The mean nearest-neighbour distance and formation energy of crystals that contain hafnium

For 10 crystals that contain hafnium we tabulate the mean nearest-neighbour distance and formation energy. These are computed results, obtained with PBEsol using VASP 6.6.1.

```
crystal            mean nearest-neighbour distance (Å)  formation energy (eV/atom)
Zr2HfNbO8 (I-42m)                                 2.04                       -3.28
BaHfTi2O7 (Imma)                                  2.01                       -3.16
HfNbO4 (P2_1)                                     2.05                       -3.08
Hf2NbGeO8 (Amm2)                                  2.00                       -2.82
HfSnO3 (P4mm)                                     2.10                       -2.60
Hf5NO4 (R-3m)                                     2.25                       -2.22
Zr2HfTiN4 (Cccm)                                  2.20                       -1.94
HfTiB2 (Pmc2_1)                                   2.12                       -0.82
HfTiGe2 (P2_1/m)                                  2.61                       -0.69
HfPt7Si8 (Pm)                                     2.44                       -0.69
```

As a general trend, a crystal with a larger mean nearest-neighbour distance tends to have a higher formation energy too. Compare Zr2HfNbO8 with Hf2NbGeO8. The mean nearest-neighbour distance is 2.04 Å for Zr2HfNbO8 and 2.00 Å for Hf2NbGeO8, so Zr2HfNbO8 has the larger mean nearest-neighbour distance, but its formation energy is lower: -3.28 eV/atom against -2.82 eV/atom. The largest mean nearest-neighbour distance in the table belongs to HfTiGe2, at 2.61 Å, and the smallest to Hf2NbGeO8, at 2.00 Å. Although HfSnO3 and HfTiB2 are almost matched in mean nearest-neighbour distance (2.10 Å versus 2.12 Å), they are well apart in formation energy (-2.60 eV/atom versus -0.82 eV/atom).